### Calculated mean nearest-neighbour distance and surface energy in films with (11-20) faces that contain tin

This table covers 13 films with (11-20) faces that contain tin. For each crystal it gives mean nearest-neighbour distance and surface energy, as calculated with PET-OMAD-S in UPET.

<table>
<tr><th>crystal</th><th>crystal structure</th><th>film</th><th>mean nearest-neighbour distance (Å)</th><th>surface energy (J/m²)</th></tr>
<tr><td>SnPb4Te4Se(11-20)</td><td>R3m</td><td>9.1 Å</td><td>2.97</td><td>0.294</td></tr>
<tr><td>AuSn(11-20)</td><td>NiAs type</td><td>8.7 Å</td><td>2.79</td><td>0.782</td></tr>
<tr><td>CdSnSb2(11-20)</td><td>R3m</td><td>9.4 Å</td><td>2.78</td><td>0.377</td></tr>
<tr><td>SnPbTeS(11-20)</td><td>R3m</td><td>4.3 Å</td><td>2.72</td><td>0.226</td></tr>
<tr><td>SnTeSe(11-20)</td><td>P3m1</td><td>6.2 Å</td><td>2.72</td><td>0.398</td></tr>
<tr><td>Ge2SnPb(11-20)</td><td>P3m1</td><td>8.9 Å</td><td>2.67</td><td>0.636</td></tr>
<tr><td>GeSnTeSe(11-20)</td><td>R3m</td><td>6.3 Å</td><td>2.66</td><td>0.485</td></tr>
<tr><td>CdPt2Sn(11-20)</td><td>P-6m2</td><td>8.3 Å</td><td>2.66</td><td>1.130</td></tr>
<tr><td>PbSnS2(11-20)</td><td>R-3m</td><td>8.4 Å</td><td>2.65</td><td>0.288</td></tr>
<tr><td>CuAuSn2(11-20)</td><td>P-3m1</td><td>4.2 Å</td><td>2.59</td><td>0.810</td></tr>
<tr><td>GeSnPCl(11-20)</td><td>R3m</td><td>3.9 Å</td><td>2.50</td><td>0.325</td></tr>
<tr><td>GeSnPbC(11-20)</td><td>P3m1</td><td>6.1 Å</td><td>2.20</td><td>0.023</td></tr>
<tr><td>Si3GeSnC3(11-20)</td><td>P3m1</td><td>6.7 Å</td><td>1.93</td><td>1.088</td></tr>
</table>

In this table the surface energy and the mean nearest-neighbour distance show no clear relation. The mean nearest-neighbour distance ranges from 1.93 Å for Si3GeSnC3(11-20) to 2.97 Å for SnPb4Te4Se(11-20).